# Results for point defects in crystals that contain tellurium: maximum atomic spin moment and maximum gap near the Fermi level

The table below lists maximum atomic spin moment and maximum gap near the Fermi level for 6 point defects in crystals that contain tellurium, all calculated with DD-r2SCANH in VASP 6.6.1. The crystal structures had been relaxed beforehand with r2SCAN.

```
crystal	crystal structure	defect	max. spin moment of an atom (μB)	max. gap near the Fermi level (eV)
ZnTe	wurtzite	Bi-doped, cell of 36 atoms	0.3	1.27
Ga2Ag2TeS3	C2	P-doped, cell of 32 atoms	0.2	1.19
ZnAg2SiTe4	I-4	Bi-doped, cell of 40 atoms	0.2	0.86
GeTe	R3m	Ti-doped, cell of 32 atoms	1.5	0.51
CdTe	zinc blende	Sn-doped, cell of 32 atoms	0.5	0.44
InCuTe2	I-42d	Bi-doped, cell of 32 atoms	0.2	0.27
```

There is no obvious pattern connecting maximum atomic spin moment with maximum gap near the Fermi level in the table. Of all the crystals listed, Bi-doped ZnTe has the largest maximum gap near the Fermi level (1.27 eV) and Bi-doped InCuTe2 the smallest (0.27 eV).